### A table of maximum atomic spin moment and maximum gap near the Fermi level for point defects in crystals that contain nitrogen

Here are 9 point defects in crystals that contain nitrogen, each with its maximum atomic spin moment and maximum gap near the Fermi level as calculated with PBE in SIESTA 5.4.2. The crystal structures were relaxed beforehand with LDA.

```
crystal,crystal structure,defect,max. spin moment of an atom (μB),max. gap near the Fermi level (eV)
Sc2InN3,P-3m1,"N interstitial, +3% biaxial strain in the (0001) plane, cell of 25 atoms",0.355,0.246
SiGeN2O,Cc,"N interstitial, cell of 31 atoms",0.517,1.615
HfSi2N4,Pm,25% Ga,0.484,2.087
GaAlN2,P3m1,"Al vacancy, cell of 35 atoms",0.657,2.390
Si3Ge3N8,R3,"Ge vacancy, cell of 27 atoms",0.645,2.458
AlBN2,P-4m2,"Al vacancy, −1.2% biaxial strain in the (001) plane, cell of 63 atoms",0.196,2.496
Si9Ge3N16,P1,"C-doped, cell of 28 atoms",0.551,2.973
Al5GaN6,Cm,"Al vacancy (site 5 of 5), cell of 35 atoms",0.543,3.094
Si2N2O,Cmc2_1,"Cl-doped, cell of 30 atoms",0.216,3.731
```

There is no obvious link between the maximum gap near the Fermi level and the maximum atomic spin moment here. The Ge vacancy in Si3Ge3N8 and the Al vacancy in AlBN2 have nearly the same maximum gap near the Fermi level (2.458 eV and 2.496 eV) but clearly different maximum atomic spin moment (0.645 μB and 0.196 μB). Cl-doped Si2N2O has the largest maximum gap near the Fermi level in the table, at 3.731 eV. The N interstitial in Sc2InN3 has the smallest maximum gap near the Fermi level, at 0.246 eV.